**Band gaps for a set of crystals of space group R3**

The table lists the band gaps of 20 crystals of space group R3, calculated with r2SCAN in GPAW. Before the calculations, the structures were relaxed using PBEsol. The mean atomic mass depends only on the formula and is therefore not a calculated result.

```
crystal,band gap (eV),mean atomic mass (u)
Y2AlN3,3.04,41
BaHfFe2O6,1.74,52
Na2NbBiO6,1.63,44
Au6AsPS6,1.71,106
LiCuBi2S6,0.00,68
Al4Ni3Pt,0.00,60
ZrTiCd2O6,2.73,46
Ga5InSb6,0.24,99
Nb2GeO6,2.30,39
BaZrFe2O6,1.74,44
InFe3O6,1.50,38
Ta3V3GaGe,0.00,105
KHgAs3O6,2.00,51
Sc2GaInSe6,0.67,75
ScAl5N6,4.42,22
MgZnGeSnO6,3.06,38
AlInO3,3.06,38
AlBi3O6,2.57,75
Al3GaO6,5.64,25
KLiTa2O6,3.34,50
```

For Au6AsPS6 and BaZrFe2O6, the band gap is nearly the same (1.71 eV, 1.74 eV), whereas the mean atomic mass is 106 u for Au6AsPS6 and 44 u for BaZrFe2O6. There is a tendency for the mean atomic mass to be lower in crystals whose band gap is larger. The trend is broken by AlBi3O6 and InFe3O6. With 2.57 eV, AlBi3O6 has a larger band gap than InFe3O6 with 1.50 eV, but the mean atomic mass of AlBi3O6 (75 u) is higher than that of InFe3O6 (38 u).

These results do not indicate whether every listed crystal can be made. Some of the crystals exist only on paper.